The table lists density and volume per atom for 14 crystals that contain nickel, calculated with MACE-MPA-0 in MACE 0.3.16. Unlike the other values, the mean atomic mass is not computed. It is derived from the formula.

```
crystal              density (g/cm³)  mean atomic mass (u)  volume per atom (Å³)
ZrHfNi2Sn2 (R3m)                 9.0                 104.1                19.147
MnNi6Pt (Fm-3m)                 10.5                  75.3                11.889
NiPd5Si3 (Amm2)                  8.9                  75.0                14.023
CoNi3Pd2 (C2)                    9.8                  74.6                12.625
Al4NiPtRu2 (P4/mmm)              8.7                  70.5                13.434
Co2NiRu (Cmmm)                   9.7                  69.4                11.863
Ga3Ni5 (Cmmm)                    8.7                  62.8                11.932
Ni8SiGe3 (Imm2)                  8.5                  59.6                11.659
Co3Ni2 (C2/m)                    8.9                  58.8                10.955
FeNi (P4/nmm)                    8.3                  57.3                11.522
MnFe3Ni4 (I4/mmm)                8.3                  57.2                11.447
VNi2 (Immm)                      8.1                  56.1                11.567
Sr2NiIrO6 (I4/m)                 6.8                  52.2                12.687
NaNiO2 (R-3m)                    4.6                  28.4                10.271
```

Volume per atom and mean atomic mass tend to rise together: where volume per atom is larger, mean atomic mass is mostly higher. Against the tendency: volume per atom 12.687 Å³ for Sr2NiIrO6 and 11.659 Å³ for Ni8SiGe3, mean atomic mass 52.2 u and 59.6 u. The mean atomic mass of Sr2NiIrO6 is thus lower despite its larger volume per atom. ZrHfNi2Sn2 has the largest volume per atom in the table (19.147 Å³), NaNiO2 the smallest (10.271 Å³).